The table below listed the maximum shift of a host atom and gap between filled and empty levels of 15 point defects in crystals that contain tellurium, all calculated with r2SCAN+rVV10 in the unnamed plane-wave code.

| crystal | crystal structure | defect | max. shift of a host atom (Å) | gap between filled and empty levels (eV) |
|---|---|---|---|---|
| SnPbTeS | R3m | Te vacancy, cell of 27 atoms | 0.7 | 0.000 |
| Sc2Ge2Te5 | P-3m1 | Te vacancy (next to 3 Ge and 3 Sc), cell of 35 atoms | 0.6 | 0.452 |
| MgPbTeSe | R3m | Te-on-Mg antisite, cell of 28 atoms | 0.6 | 0.658 |
| Ge4TeSe2S | Pm | Ge-on-Te antisite, cell of 32 atoms | 0.3 | 0.184 |
| CuAgHgSnTe4 | I-4 | Hg-on-Cu antisite, cell of 32 atoms | 0.3 | 0.000 |
| In4TeSeS2 | P3m1 | Se vacancy, cell of 31 atoms | 0.2 | 0.277 |
| BiSb3Te5Se | R3m | Te vacancy (site 3 of 5), cell of 29 atoms | 0.2 | 0.296 |
| Ga2In2TeSe3 | Cm | In-on-Ga antisite (next to 1 Ga and 3 Se), +1% biaxial strain in the (100) plane, cell of 32 atoms | 0.2 | 0.618 |
| Pb4TeSe3 | Pm-3m | Te vacancy, cell of 31 atoms | 0.2 | 0.000 |
| Pb7TeSeS5 | R3m | Pb vacancy (site 4 of 7), cell of 41 atoms | 0.1 | 0.000 |
| W4Te3Se5 | Pm | Se vacancy (site 4 of 5), cell of 23 atoms | 0.1 | 0.585 |
| Ge4Sb2Te7 | R-3m | Te-on-Sb antisite, cell of 52 atoms | 0.1 | 0.000 |
| W2Mo2Te5Se2S | Cm | F interstitial, cell of 25 atoms | 0.1 | 0.000 |
| Mo4Te4Se3S | P3m1 | Mo-on-Se antisite (site 3 of 3), cell of 48 atoms | 0.1 | 0.000 |
| LaBiTeO2 | I4mm | Bi-on-La antisite, cell of 25 atoms | 0.1 | 1.214 |

Comparing the columns for gap between filled and empty levels and maximum shift of a host atom revealed no clear tendency in either direction. For the 6 entries that contain sulfur, the mean gap between filled and empty levels came to 0.077 eV, whereas the other entries gave 0.425 eV.